The values below are calculated, not measured. They give the densities of 11 crystals of two elements, from B3LYP runs in VASP 6.6.1. Unlike the other columns, the mean atomic mass follows directly from the formula.

```
crystal    structure  mean atomic mass (u)  density (g/cm³)
AuW      zinc blende                190.41             12.6
PbTe       CsCl type                167.40              8.2
TaTe       CsCl type                154.27             12.5
PtSe       rock salt                137.03             11.9
CdSe     zinc blende                 95.69              5.2
InAs         WC type                 94.87              5.2
ZnSe     zinc blende                 72.18              4.9
BeTe     zinc blende                 68.31              4.9
AlRu       CsCl type                 64.03              7.8
BAs      zinc blende                 42.87              5.1
MnO        rock salt                 35.47              5.2
```

The table shows a trend. When the density is higher, the mean atomic mass is mostly higher too. ZnSe and MnO are a counterexample. With 5.2 g/cm³ against 4.9 g/cm³, MnO has the higher density. But its mean atomic mass is lower: 35.47 u, against 72.18 u for ZnSe.

Compared with MnO, the crystal ZnSe has heavier atoms. It is still less dense. The whole reason lies in the volume per atom, which is 24.3 Å³ for ZnSe and only 11.4 Å³ for MnO. Density is the mean atomic mass divided by that volume. The same happens with AlRu and CdSe. Here AlRu has the higher density (7.8 g/cm³, while CdSe has 5.2 g/cm³). Still, AlRu has the lower mean atomic mass: 64.03 u against 95.69 u. CdSe is less dense than AlRu because its atoms take up more room. The volume per atom is 30.5 Å³ for CdSe and 13.6 Å³ for AlRu. This is enough to outweigh the heavier atoms of CdSe, since density is mass per atom over volume per atom.